### Calculated volume per atom, maximum zone-centre phonon frequency without LO shift and minimum optical phonon frequency, crystals that contain selenium

The following table holds volume per atom, maximum zone-centre phonon frequency without LO shift and minimum optical phonon frequency of 7 crystals that contain selenium, as computed with PBE+D3(BJ) in ABINIT.

| crystal | structure | volume per atom (Å³) | max. phonon at Γ, no LO shift (cm⁻¹) | min. optical phonon at Γ (cm⁻¹) |
|---|---|---|---|---|
| GaSe | P6_3/mmc | 24.595 | 305.87 | 19 |
| Ga4TeSeS2 | P3m1 | 24.252 | 317.45 | 21 |
| Ga2TeSe | P3m1 | 27.111 | 288.77 | 26 |
| In2SeS | P-6m2 | 27.753 | 267.09 | 31 |
| In2SeS | P-3m1 | 27.916 | 281.21 | 32 |
| Al2SeS | P-6m2 | 22.947 | 483.50 | 35 |
| TeSe | P3_221 | 27.791 | 178.17 | 41 |

The volume per atom is largest for In2SeS (P-3m1) (27.916 Å³) and smallest for Al2SeS (22.947 Å³). The maximum zone-centre phonon frequency without LO shift and the volume per atom tend to move in opposite directions: a higher maximum zone-centre phonon frequency without LO shift usually comes with a smaller volume per atom. Compare In2SeS (P-3m1) with In2SeS (P-6m2): the maximum zone-centre phonon frequency without LO shift of In2SeS (P-3m1) is higher (281.21 cm⁻¹ against 267.09 cm⁻¹), and still its volume per atom is larger, at 27.916 Å³ against 27.753 Å³.